For 15 crystals of three elements, the table gives the transverse speed of sound, mean nearest-neighbour distance and band gap as calculated with PBEsol using VASP 6.6.1.

```
crystal          structure  transverse speed of sound (km/s)  mean nearest-neighbour distance (Å)  band gap (eV)
AlInO3            P6_3/mmc                             3.977                               1.9404           2.26
Co3NiSi8             Pm-3m                             3.937                               2.3008           0.00
ScCo3C               Pm-3m                             3.861                               2.0362           0.00
SrNbO3    cubic perovskite                             3.828                               2.1755           0.00
Al4RuOs3             Im-3m                             3.195                               2.5901           0.00
TiTa3N2               P3m1                             3.062                               2.1361           0.00
Al4SbAs3             P-43m                             3.056                               2.4990           0.63
Mg3BiH3              Pm-3m                             2.706                               2.6423           1.03
LuOs2Si2            I4/mmm                             2.592                               2.5285           0.00
TaNbSb2               Imm2                             2.472                               2.7723           0.00
ZnSnAs2              I-42d                             2.405                               2.4953           0.00
BaCdO2              P4/mmm                             2.405                               2.5591           0.00
Zn4Te3Se             P-43m                             2.086                               2.5354           1.02
Zn6Te5Se                Cm                             2.083                               2.5507           1.05
RbKS                P4/nmm                             1.734                               3.1405           2.16
```

AlInO3 has the highest transverse speed of sound in the table (3.977 km/s). The lowest belongs to RbKS (1.734 km/s). Crystals with a larger mean nearest-neighbour distance tend to have a lower transverse speed of sound, though not in every case. One exception is Al4RuOs3. It has a larger mean nearest-neighbour distance than ZnSnAs2, 2.5901 Å against 2.4953 Å, but a higher transverse speed of sound, 3.195 km/s against 2.405 km/s.

PBEsol usually gives band gaps below the measured values.